Using LDA in GPAW, we calculated the band gap, electron affinity and ionisation energy of 14 films that contain oxygen, and the results are listed below. For the record, PBEsol was used to relax the crystal structures before these values were calculated.

| crystal | crystal structure | film | band gap (eV) | electron affinity (eV) | ionisation energy (eV) |
|---|---|---|---|---|---|
| NaHO(010) | P2_1/m | 5.1 Å | 2.5 | 2.04 | 4.5 |
| Al2O3(0001) | R-3c | 10.8 Å | 4.9 | 2.06 | 7.0 |
| HfSO(001) | P2_13 | 11.3 Å | 1.9 | 3.44 | 5.4 |
| AgBiO2(010) | C2/m | 8.8 Å | 1.1 | 3.76 | 4.9 |
| LiGaO2(100) | Pna2_1 | 8.1 Å | 1.9 | 4.14 | 6.1 |
| Cu2O(111) | Pn-3m | 9.8 Å | 0.6 | 4.21 | 4.8 |
| TaAgO3(11-20) | R-3c | 10.9 Å | 1.7 | 4.26 | 6.0 |
| Ga2O3(0001) | R-3c | 6.7 Å | 3.2 | 4.40 | 7.6 |
| AlGaO3(100) | C2/m | 5.9 Å | 3.1 | 4.54 | 7.6 |
| SrSb2O6(10-11) | P-31m | 7.0 Å | 2.1 | 4.84 | 6.9 |
| GaNO4(100) | I-4 | 6.8 Å | 2.5 | 4.97 | 7.4 |
| SiGeO4(001) | P2_1 | 14.1 Å | 2.9 | 5.18 | 8.1 |
| ZnCdO2(010) | Pmc2_1 | 6.0 Å | 1.1 | 5.43 | 6.5 |
| SnSiO4(100) | P-42_1m | 4.5 Å | 2.5 | 5.57 | 8.1 |

At the top end of the band gap range sits Al2O3(0001) with 4.9 eV, and at the bottom end sits Cu2O(111) with 0.6 eV. In most cases, the crystals with a larger band gap also show a higher ionisation energy. Counterexample: NaHO(010), band gap 2.5 eV, ionisation energy 4.5 eV, against ZnCdO2(010), band gap 1.1 eV, ionisation energy 6.5 eV. The band gap is larger for NaHO(010), the ionisation energy lower. Al2O3(0001) also breaks the pattern relative to SnSiO4(100). With 4.9 eV, its band gap is larger than the 2.5 eV of SnSiO4(100), while its ionisation energy is lower, at 7.0 eV compared with 8.1 eV.